## Density of states near the Fermi level, outward shift of the neighbours, maximum shift of a host atom and defect formation energy in a set of magnesium vacancies

Listed below are 8 magnesium vacancies together with their density of states near the Fermi level, outward shift of the neighbours, maximum shift of a host atom and defect formation energy, each obtained from a PBEsol calculation in VASP 6.6.1.

```
crystal,crystal structure,defect,DOS within 0.4 eV of the Fermi level (states/eV per atom),mean outward shift of neighbours (Å),max. shift of a host atom (Å),defect formation energy (eV)
MgScB4,Pmmm,"Mg vacancy, cell of 23 atoms",0.211,0.01,0.054,2.954
Mg2Sn,antifluorite,"Mg vacancy, cell of 23 atoms",0.249,-0.03,0.060,1.301
MgCdAg2,Heusler,"Mg vacancy, cell of 31 atoms",0.289,-0.09,0.094,1.666
Mg6SnAs,Amm2,"Mg vacancy (next to 10 Mg and 2 Sn), cell of 31 atoms",0.368,-0.14,0.942,0.348
Li2Mg3Au,P-3m1,"Mg vacancy (8-fold site), cell of 35 atoms",0.371,-0.40,0.543,1.042
MgCuSi,P-62m,"Mg vacancy, cell of 26 atoms",0.401,-0.05,0.343,1.512
MgIn2,C2/m,"Mg vacancy, cell of 26 atoms",0.434,-0.04,0.055,0.531
BaMg2,P6_3/mmc,"Mg vacancy (6-fold site), cell of 35 atoms",0.864,0.03,0.041,0.840
```

- The largest outward shift of the neighbours in the table belongs to the Mg vacancy in BaMg2 (0.03 Å). The smallest outward shift of the neighbours belongs to the Mg vacancy in Li2Mg3Au (-0.40 Å).
- Crystals with a larger maximum shift of a host atom tend, on the whole, to have a smaller outward shift of the neighbours.
- An exception is the Mg vacancy in Mg2Sn compared with the Mg vacancy in MgIn2: although the maximum shift of a host atom of the Mg vacancy in Mg2Sn is larger (0.060 Å against 0.055 Å), its outward shift of the neighbours is larger (-0.03 Å against -0.04 Å).

The defects are neutral, and their energies are for atoms exchanged with the pure elements.